Here are 8 crystals of space group P4/mmm. For each one the table gives the Young's modulus, longitudinal speed of sound and Debye temperature. These are calculated values, from MACE-MPA-0 runs in MACE. These results say nothing about whether each crystal can actually be made. Some of them exist only on paper.

| crystal | Young's modulus (GPa) | longitudinal speed of sound (km/s) | elastic Debye temperature (K) |
|---|---|---|---|
| Sr2Hf3PbO9 | 235.29 | 5.94 | 459 |
| FeNiPdPt | 231.94 | 5.03 | 370 |
| NbAl | 124.89 | 6.52 | 362 |
| NiIrSi4 | 111.79 | 5.69 | 332 |
| Zr2CuOs | 141.34 | 4.69 | 291 |
| CuPt | 167.51 | 4.05 | 280 |
| Eu2TeS | 66.12 | 3.50 | 217 |
| CsPbBrCl2 | 23.78 | 2.84 | 145 |

The highest Young's modulus belongs to Sr2Hf3PbO9, with 235.29 GPa. The lowest Young's modulus belongs to CsPbBrCl2, with 23.78 GPa. Compare the Young's modulus with the Debye temperature. In most cases the crystal whose Young's modulus is higher also has the higher Debye temperature. CuPt and NbAl break the pattern. With 167.51 GPa against 124.89 GPa, CuPt has the higher Young's modulus. Its Debye temperature of 280 K is lower than the 362 K of NbAl.